Crystals of space group I4/mmm: density and mean nearest-neighbour distance

The following table contains density and mean nearest-neighbour distance for 7 crystals of space group I4/mmm. The values were calculated with SevenNet at the SevenNet-0 level.

| crystal | density (g/cm³) | mean nearest-neighbour distance (Å) |
|---|---|---|
| LuMn4Al8 | 5.197 | 2.6031 |
| SmFe2Pb2 | 10.874 | 2.6742 |
| YC2 | 4.442 | 1.6868 |
| Sc2BC2 | 3.483 | 1.7851 |
| TiPt8 | 19.092 | 2.7482 |
| Al3Cu4 | 6.048 | 2.5357 |
| Ba2ZnN2 | 5.266 | 2.1718 |

The largest mean nearest-neighbour distance in the table is found for TiPt8 (2.7482 Å), the smallest for YC2 (1.6868 Å). The density is mostly higher where the mean nearest-neighbour distance is larger. An exception is formed by LuMn4Al8 and Al3Cu4: the mean nearest-neighbour distance of LuMn4Al8 (2.6031 Å) is larger than that of Al3Cu4 (2.5357 Å), yet its density (5.197 g/cm³) is lower than that of Al3Cu4 (6.048 g/cm³).